### Crystals of space group R3m: mean nearest-neighbour distance, elastic constant C11 and minimum optical phonon frequency

VASP was used to calculate the mean nearest-neighbour distance, elastic constant C11 and minimum optical phonon frequency of 13 crystals of space group R3m with PBEsol, and the results were entered in the table. Mean atomic masses were taken from the composition given by each formula and were not part of the calculated results.

```
crystal,mean atomic mass (u),mean nearest-neighbour distance (Å),C11 (GPa),min. optical phonon at Γ (cm⁻¹)
Cd4HgTe5,128.82,2.8127,64.5,18
Ga4In3Sb7,105.41,2.6938,81.2,21
Hg2SeS,128.05,2.5751,80.4,22
MgHg3Se2S2,106.02,2.5651,79.7,20
Zn3Cd2Te2S3,77.23,2.4357,75.2,23
Zn5TeSeS3,62.97,2.3680,111.5,35
ZnBeTeS,58.51,2.3284,100.6,82
AlBAs2,46.91,2.1799,165.7,85
SrSbH,70.13,2.1392,53.5,108
ScInCdO4,48.03,2.1092,210.2,56
VAlC2,25.49,1.8905,284.7,205
B2CS,16.42,1.6853,530.1,276
B2PN,16.65,1.6836,438.5,289
```

Crystals with a larger mean nearest-neighbour distance tended to have a lower minimum optical phonon frequency. An exception was AlBAs2: its mean nearest-neighbour distance of 2.1799 Å was larger than the 2.1092 Å of ScInCdO4, yet its minimum optical phonon frequency, 85 cm⁻¹, was higher than that of ScInCdO4, 56 cm⁻¹. Of the crystals listed, B2PN had the highest minimum optical phonon frequency, 289 cm⁻¹, and Cd4HgTe5 had the lowest minimum optical phonon frequency, 18 cm⁻¹.